# Calculated band gaps of crystals of three elements

I run PBEsol calculations in VASP for 8 crystals of three elements, and the table shows the resulting band gaps. The mean atomic mass is taken from the formula, not from the calculations.

| crystal | band gap (eV) | mean atomic mass (u) |
|---|---|---|
| Al3InSb4 (Cm) | 0.89 | 85 |
| AlIn7N8 (P3m1) | 0.11 | 59 |
| MgAu2Se2 (I4/mmm) | 0.00 | 115 |
| CuSiBi (P6_3/mmc) | 0.00 | 100 |
| K3SBr (Pm-3m) | 1.70 | 46 |
| Al3Ga5Sb8 (R3m) | 0.23 | 88 |
| AlGa3Sb4 (Amm2) | 0.17 | 90 |
| K2IBr (R-3m) | 3.69 | 71 |

As a rule, though not a strict one, a crystal with a larger band gap has a lower mean atomic mass. Al3InSb4 and AlIn7N8 go against this: Al3InSb4 has the larger band gap (0.89 eV against 0.11 eV), yet its mean atomic mass is higher, 85 u against 59 u.